Using MACE 0.3.16, we computed the density and volume per atom of 11 crystals of space group R-3c at the MACE-MPA-0+D3(BJ) level. The results are listed in the table. The mean atomic mass is determined by the composition and is therefore not an outcome of the calculations.

| crystal | density (g/cm³) | mean atomic mass (u) | volume per atom (Å³) |
|---|---|---|---|
| KBiO3 | 6.43 | 59 | 15.30 |
| LiNbO3 | 4.50 | 30 | 10.91 |
| Ga2O3 | 6.36 | 37 | 9.79 |
| K6Br4O | 2.67 | 52 | 32.27 |
| Rb6Br4O | 3.47 | 77 | 36.90 |
| Rh2O3 | 7.85 | 51 | 10.74 |
| GaInO3 | 7.04 | 47 | 10.97 |
| SrSnO3 | 6.27 | 51 | 13.48 |
| Rb3AuO2 | 5.38 | 81 | 24.97 |
| Cs6Br4O | 3.98 | 103 | 42.93 |
| YAlO3 | 5.35 | 33 | 10.17 |

The largest volume per atom in the table belongs to Cs6Br4O (42.93 Å³) and the smallest volume per atom to Ga2O3 (9.79 Å³). In general, the volume per atom increases with the mean atomic mass, so that a higher mean atomic mass mostly goes along with a larger volume per atom.

Comparing Ga2O3 and LiNbO3 shows a deviation from this behaviour, since Ga2O3 combines a higher mean atomic mass (37 u against 30 u) with a volume per atom that is smaller (9.79 Å³ against 10.91 Å³). The mean atomic mass of K6Br4O (52 u) is close to that of SrSnO3 (51 u), while the volume per atom of K6Br4O (32.27 Å³) departs clearly from that of SrSnO3 (13.48 Å³).